The table below lists volume per atom, density of states near the Fermi level, density and minimum optical phonon frequency for 7 crystals that contain mercury, all calculated with WC in SIESTA.

| crystal | volume per atom (Å³) | DOS within 0.2 eV of the Fermi level (states/eV per atom) | density (g/cm³) | min. optical phonon at Γ (cm⁻¹) |
|---|---|---|---|---|
| HgGeH6 (Fm-3m) | 12.1 | 0.125 | 4.78 | 178.13 |
| LiHgSnSb2 (P-4m2) | 29.9 | 0.273 | 6.33 | 31.76 |
| Al3Hg (P-6m2) | 17.6 | 0.348 | 6.63 | 60.08 |
| MgHg2TeSe2 (Immm) | 23.8 | 0.311 | 8.25 | 35.31 |
| BaHg2As2 (I4/mmm) | 25.0 | 0.206 | 9.15 | 48.56 |
| Hg2SeS (R-3m) | 21.6 | 0.430 | 9.84 | -66.84 |
| Hg4TeSe3 (Cmmm) | 24.4 | 0.514 | 9.92 | -37.81 |

There is a clear tendency in the table for a higher minimum optical phonon frequency to come with a lower density. Look at BaHg2As2 and LiHgSnSb2 to see that the rule is not strict: BaHg2As2 has a higher minimum optical phonon frequency (48.56 cm⁻¹ against 31.76 cm⁻¹), but a higher density (9.15 g/cm³ against 6.33 g/cm³).

The minimum optical phonon frequency runs from -66.84 cm⁻¹ for Hg2SeS up to 178.13 cm⁻¹ for HgGeH6. A mean minimum optical phonon frequency of -23.11 cm⁻¹ holds for the 3 crystals that contain selenium, while the rest average 79.63 cm⁻¹. In the table, a negative frequency marks an imaginary one. An imaginary frequency means the structure is not stable in this form.